Crystals that contain aluminium: calculated formation energy and mean nearest-neighbour distance

For 15 crystals that contain aluminium, the formation energy and mean nearest-neighbour distance were calculated with SIESTA at the LDA level. The results are given in the table.

| crystal | formation energy (eV/atom) | mean nearest-neighbour distance (Å) |
|---|---|---|
| Al4As3P (Cm) | −0.521 | 2.40 |
| AlGaIn4Sb6 (Cm) | −0.100 | 2.73 |
| AlMo (WC type) | −0.070 | 2.73 |
| Al4Ga4Sb5As3 (P3m1) | −0.206 | 2.53 |
| TiAl2 (Cmmm) | −0.458 | 2.69 |
| Ti4Al2BiSb (Pmmm) | −0.219 | 2.80 |
| Ti3Al2W3C4 (P-3m1) | −0.583 | 2.20 |
| LiAl7 (P-6m2) | −0.005 | 2.81 |
| Al3Cu2 (P-3m1) | −0.164 | 2.44 |
| Al2SnO5 (Cmcm) | −2.771 | 1.88 |
| Al2Ga3InP3N3 (P31m) | −0.621 | 2.07 |
| Al2B2SbN3 (Cm) | −0.805 | 1.68 |
| Sr2NbAlO6 (Fm-3m) | −3.527 | 2.06 |
| Al5Sb2As2P (R3m) | −0.332 | 2.48 |
| Al2CoMo (P4/mmm) | −0.383 | 2.48 |

The formation energy and the mean nearest-neighbour distance are found to rise together in most cases. Not every pair fits. For Al3Cu2 the formation energy is −0.164 eV/atom and the mean nearest-neighbour distance is 2.44 Å. For TiAl2 they are −0.458 eV/atom and 2.69 Å. The mean nearest-neighbour distance of Al3Cu2 is smaller, although its formation energy is higher.